For 10 crystals that contain lithium, we calculate the formation energy and volume per atom with SevenNet-l3i5, running the calculations in SevenNet, and collect the results in the table below. The mean atomic mass does not come from the calculations. It follows directly from the chemical formula. Whether every one of these crystals can be made is a question such calculations leave open. Some exist only on paper.

| crystal | mean atomic mass (u) | formation energy (eV/atom) | volume per atom (Å³) |
|---|---|---|---|
| Li8HfO6 (R-3) | 22.0 | -2.2349 | 9.1 |
| LiNbO2 (P-3m1) | 33.0 | -1.8797 | 10.9 |
| NaLiTa2O6 (R32) | 48.8 | -2.6559 | 11.6 |
| Li3Ta2NbO9 (P-3m1) | 41.3 | -2.4971 | 12.6 |
| Ba2LiReO6 (Fm-3m) | 56.4 | -2.3316 | 14.0 |
| LiIn2Ru (Heusler) | 84.4 | -0.1596 | 17.4 |
| LiCuBr2 (P4/mmm) | 57.6 | -0.8724 | 19.9 |
| Li3PSe2S2 (P-42_1m) | 34.2 | -0.8448 | 21.8 |
| Li2BrCl (P3m1) | 32.3 | -1.7408 | 23.5 |
| LiGaTe2 (R3m) | 83.0 | -0.5530 | 31.1 |

Crystals with a larger volume per atom mostly have a higher formation energy as well. Compare Li2BrCl with LiIn2Ru. The volume per atom is larger for Li2BrCl, 23.5 Å³ against 17.4 Å³, and still the formation energy of Li2BrCl is lower: -1.7408 eV/atom against -0.1596 eV/atom. The mean volume per atom reaches 11.6 Å³ in the 5 crystals that contain oxygen and 22.7 Å³ in the remaining crystals. Between Li8HfO6, at 9.1 Å³, and LiGaTe2, at 31.1 Å³, lie the volumes per atom of all the other crystals.